Poisson's ratio, Drude plasma energy and product of resistivity and mean free path of crystals that contain silicon

So we have 10 crystals that contain silicon. For each, the table shows the Poisson's ratio, Drude plasma energy and product of resistivity and mean free path, calculated with r2SCAN. The code was the unnamed code.

<table>
<tr><th>crystal</th><th>structure</th><th>Poisson's ratio</th><th>Drude plasma energy (eV)</th><th>resistivity × mean free path (×10⁻¹⁶ Ω m²)</th></tr>
<tr><td>VSi2</td><td>I4/mmm</td><td>0.200</td><td>5.0</td><td>11.40</td></tr>
<tr><td>TiNbSi</td><td>P3m1</td><td>0.376</td><td>4.4</td><td>11.70</td></tr>
<tr><td>HfTiSi4</td><td>F222</td><td>0.187</td><td>5.6</td><td>12.19</td></tr>
<tr><td>HfTiSi2Ge2</td><td>F222</td><td>0.195</td><td>5.4</td><td>12.99</td></tr>
<tr><td>HfMoSi</td><td>P3m1</td><td>0.372</td><td>3.9</td><td>14.76</td></tr>
<tr><td>NbWSi4</td><td>Cmmm</td><td>0.171</td><td>4.3</td><td>17.63</td></tr>
<tr><td>TiTaSi2Ge2</td><td>F222</td><td>0.199</td><td>4.3</td><td>20.34</td></tr>
<tr><td>ZrSi2</td><td>Cmcm</td><td>0.195</td><td>3.8</td><td>23.80</td></tr>
<tr><td>WSiGe</td><td>I4mm</td><td>0.174</td><td>2.6</td><td>52.60</td></tr>
<tr><td>WMoSi2Ge2</td><td>P4mm</td><td>0.162</td><td>2.3</td><td>59.62</td></tr>
</table>

For the Poisson's ratio, the two ends are TiNbSi at 0.376 and WMoSi2Ge2 at 0.162. Now compare the Poisson's ratio with the product of resistivity and mean free path. A higher Poisson's ratio mostly comes with a smaller product of resistivity and mean free path.

But look at TiTaSi2Ge2 and HfTiSi4. TiTaSi2Ge2 has the higher Poisson's ratio, 0.199 against 0.187. Yet its product of resistivity and mean free path is larger: 20.34 ×10⁻¹⁶ Ω m² against 12.19 ×10⁻¹⁶ Ω m². Average the Poisson's ratio over the 3 crystals that contain tungsten. You get 0.169. Over the rest, 0.246.